The table lists the minimum direct gaps of 8 crystals that contain gallium, as calculated with G0W0@PBE in VASP. The geometries used here come from a relaxation carried out beforehand with r2SCAN. Unlike the other columns, the mean atomic mass is not calculated but taken from the formula.

| crystal | structure | minimum direct gap (eV) | mean atomic mass (u) |
|---|---|---|---|
| AlGaIn2P4 | P-4m2 | 2.0 | 56.28 |
| MgAlGaSe4 | I-4 | 3.6 | 62.41 |
| AlGa2SbAs2 | Imm2 | 1.2 | 73.01 |
| Ga2HgS4 | I-4 | 2.6 | 66.90 |
| YScGaN3 | Imm2 | 2.5 | 40.93 |
| GaAs | wurtzite | 1.3 | 72.32 |
| Ga2BN3 | R3 | 4.0 | 32.05 |
| ScGaO3 | P6_3/mmc | 4.8 | 32.54 |

The minimum direct gap ranges from 1.2 eV for AlGa2SbAs2 to 4.8 eV for ScGaO3. As a general tendency, the minimum direct gap is smaller where the mean atomic mass is higher. An exception is found in MgAlGaSe4 and YScGaN3: although the mean atomic mass of MgAlGaSe4 is higher (62.41 u against 40.93 u), its minimum direct gap is larger than that of YScGaN3 (3.6 eV against 2.5 eV). Similarly, Ga2HgS4 and AlGaIn2P4 do not conform. The mean atomic mass of Ga2HgS4, 66.90 u, is higher than the 56.28 u of AlGaIn2P4. Even so, the minimum direct gap of Ga2HgS4 (2.6 eV) is larger than that of AlGaIn2P4 (2.0 eV).